Table of minimum direct gaps for crystals that contain carbon

Here we collect the minimum direct gaps of 7 crystals that contain carbon. The values come from calculations with PBE0@PBE, run in GPAW 26.7.0. A separate relaxation with PBEsol gave the crystal structures used here. Unlike the other columns, the mean atomic mass is not computed. It is fixed by the formula.

| crystal | structure | mean atomic mass (u) | minimum direct gap (eV) |
|---|---|---|---|
| Li2CO3 | C2/c | 12 | 8.1 |
| GeC2O6 | C222 | 21 | 7.2 |
| SiC5N8 | I-4 | 14 | 5.5 |
| Si2SnCO8 | P3m1 | 26 | 5.5 |
| Si5SnC6 | Pm | 28 | 2.6 |
| ZrSi7C8 | P3m1 | 24 | 2.5 |
| CdSe3C | R-3c | 72 | 2.1 |

Crystals with a higher mean atomic mass mostly have a smaller minimum direct gap. GeC2O6 and SiC5N8 go against this trend. GeC2O6 has the higher mean atomic mass of the two, 21 u against 14 u. Yet its minimum direct gap is larger: 7.2 eV against 5.5 eV. The minimum direct gap is largest for Li2CO3, at 8.1 eV. It is smallest for CdSe3C, at 2.1 eV.